### The longitudinal speed of sound, Debye temperature, formation energy and elastic constant C11 of crystals that contain germanium

Below are 18 crystals that contain germanium with their longitudinal speed of sound, Debye temperature, formation energy and elastic constant C11. Every value comes from a PBE calculation in the unnamed code.

| crystal | structure | longitudinal speed of sound (km/s) | elastic Debye temperature (K) | formation energy (eV/atom) | C11 (GPa) |
|---|---|---|---|---|---|
| ZrHfGe2O8 | I-4 | 6.77 | 531.87 | -2.53 | 388.80 |
| Mg2SiGeO6 | R3 | 8.56 | 766.49 | -2.39 | 372.47 |
| Ti2ZnGeO6 | R3 | 6.02 | 382.39 | -2.24 | 235.75 |
| GeO2 | P3_121 | 4.24 | 343.20 | -1.59 | 58.97 |
| Zn2GeSnO6 | R3 | 6.70 | 538.05 | -1.49 | 321.78 |
| Li2CdGeSe4 | I-42m | 3.53 | 209.96 | -0.77 | 50.36 |
| Hf3Ge3N8 | R-3m | 6.34 | 521.90 | -0.60 | 356.98 |
| ZrGeN2 | R-3m | 6.77 | 551.31 | -0.52 | 299.70 |
| MgGeN2 | P3m1 | 7.23 | 583.65 | -0.34 | 234.70 |
| Ta4Co7Ge6 | Im-3m | 5.30 | 388.15 | -0.28 | 300.22 |
| RuGe | CsCl type | 5.46 | 366.06 | -0.23 | 393.30 |
| GeSe | rock salt | 4.58 | 326.92 | -0.21 | 157.89 |
| Ge4TeSe3 | R3m | 3.40 | 223.67 | -0.18 | 86.07 |
| ZnGeAs2 | I-42d | 4.62 | 311.03 | -0.16 | 93.57 |
| SiGe5N8 | I-4 | 7.96 | 662.01 | -0.11 | 273.56 |
| Si9Ge5 | R3m | 6.76 | 486.59 | 0.02 | 162.72 |
| Ge7Sn | P-43m | 4.55 | 307.21 | 0.03 | 92.63 |
| SiGe | wurtzite | 6.24 | 449.14 | 0.04 | 157.29 |

Of all entries, RuGe shows the highest elastic constant C11 and Li2CdGeSe4 the lowest elastic constant C11. There is a tendency for the longitudinal speed of sound to be higher in crystals whose elastic constant C11 is higher. The tendency does not hold for RuGe and MgGeN2. The elastic constant C11 of RuGe is higher (393.30 GPa against 234.70 GPa), but its longitudinal speed of sound is lower (5.46 km/s against 7.23 km/s). The trend also fails for Ta4Co7Ge6 relative to Si9Ge5. Although its elastic constant C11 is higher (300.22 GPa versus 162.72 GPa), Ta4Co7Ge6 has a longitudinal speed of sound of 5.30 km/s, which is lower than the 6.76 km/s of Si9Ge5. For the elastic constant C11, the mean is 98.11 GPa over the 3 crystals that contain selenium and 249.50 GPa over all others.